### A look at formation energy and volume per atom in crystals of space group C2/m

Here 12 crystals of space group C2/m are set side by side by their formation energy and volume per atom. Every value was computed with PBEsol using GPAW.

```
crystal	formation energy (eV/atom)	volume per atom (Å³)
Ge7C	0.28	19.9
Hg2P3	0.08	22.7
VW2Ge6	-0.12	14.7
VW2Si4Ge2	-0.34	13.7
TiTaAl6	-0.37	15.6
ZrNb2Ga9	-0.44	16.0
CoNiSi4	-0.55	12.7
HfTi2Nb3C6	-0.81	10.9
ZrHfCo2Ni2Si4	-0.84	13.3
TiVB2	-0.86	9.6
MgZn2O3	-1.83	9.6
BaSbO3	-2.10	15.1
```

Broadly speaking, a larger volume per atom goes hand in hand with a higher formation energy in this table. BaSbO3 and CoNiSi4 go against the tendency: BaSbO3 has the larger volume per atom of the two (15.1 Å³ against 12.7 Å³), while its formation energy is lower (-2.10 eV/atom against -0.55 eV/atom).